For 11 films that contain nitrogen, the ionisation energy, band gap and mean nearest-neighbour distance were calculated with r2SCAN in the unnamed plane-wave code, and the results are collected in the table.

| crystal | crystal structure | film | ionisation energy (eV) | band gap (eV) | mean nearest-neighbour distance (Å) |
|---|---|---|---|---|---|
| BN(110) | zinc blende | 11.5 Å | 6.9 | 3.070 | 1.53 |
| YGaIn2N4(010) | Cm | 7.1 Å | 4.6 | 1.210 | 2.01 |
| AlBN2(010) | Pmc2_1 | 10.1 Å | 5.4 | 2.559 | 1.66 |
| Ge3N4(0001) | P6_3/m | 6.2 Å | 6.4 | 1.563 | 1.78 |
| NbN(110) | I4_1md | 13.4 Å | 2.9 | 0.467 | 2.17 |
| GaAgBrN(11-20) | R3m | 8.3 Å | 6.4 | 0.888 | 2.09 |
| ScN(001) | rock salt | 20.3 Å | 3.7 | 0.311 | 2.22 |
| Sn3N4(0001) | P6_3/m | 5.2 Å | 5.8 | 0.194 | 2.00 |
| Al2PN(11-20) | P3m1 | 10.5 Å | 5.2 | 1.393 | 1.98 |
| GaIn5N6(10-10) | P31m | 10.4 Å | 5.3 | 0.634 | 2.05 |
| Sc4AlN5(100) | I4/m | 10.4 Å | 3.8 | 0.955 | 2.09 |

As a rule, a larger mean nearest-neighbour distance goes with a smaller band gap, though the pattern is not strict. One counterexample is GaAgBrN(11-20), whose mean nearest-neighbour distance of 2.09 Å is larger than that of Sn3N4(0001) (2.00 Å), although its band gap, 0.888 eV, is larger than the 0.194 eV of Sn3N4(0001). Of the crystals in the table, BN(110) has the largest band gap at 3.070 eV, and Sn3N4(0001) has the smallest, at 0.194 eV. For Sn3N4(0001) the mean nearest-neighbour distance is 2.00 Å and for Al2PN(11-20) it is 1.98 Å, almost the same. Their band gap, at 0.194 eV and 1.393 eV, is clearly different.